**On the band gap and mean nearest-neighbour distance of crystals of space group F-43m**

We calculated the band gap and mean nearest-neighbour distance of 9 crystals of space group F-43m with r2SCAN+D4 in VASP 6.6.1. The table reports the results. No calculation enters the mean atomic mass. It is derived from the formula of each crystal.

| crystal | band gap (eV) | mean nearest-neighbour distance (Å) | mean atomic mass (u) |
|---|---|---|---|
| Li2AuSb | 0.0 | 2.822 | 83 |
| Li2AgSb | 0.8 | 2.846 | 61 |
| BaLaAgTeO6 | 0.8 | 2.155 | 61 |
| BaNaLaTeO6 | 3.7 | 2.128 | 52 |
| BaLiLaTeO6 | 4.0 | 2.111 | 51 |
| Li2CuSb | 0.8 | 2.715 | 50 |
| BaAlAuH6 | 0.0 | 1.950 | 41 |
| Li5BiO | 0.5 | 2.141 | 37 |
| BaAlCuH6 | 0.0 | 1.914 | 26 |

At 2.846 Å, the mean nearest-neighbour distance of Li2AgSb is the largest in the table. At the other end stands BaAlCuH6, with 1.914 Å. The mean atomic mass broadly follows the mean nearest-neighbour distance. Li2CuSb and BaNaLaTeO6 form an exception. The mean nearest-neighbour distance of Li2CuSb (2.715 Å) is larger than that of BaNaLaTeO6 (2.128 Å). Even so, the mean atomic mass of Li2CuSb (50 u) is lower than that of BaNaLaTeO6 (52 u). In the series Li2CuSb 2.715 Å, Li2AgSb 2.846 Å, Li2AuSb 2.822 Å, in which one element descends its group, the mean nearest-neighbour distance rises at some steps and falls at others.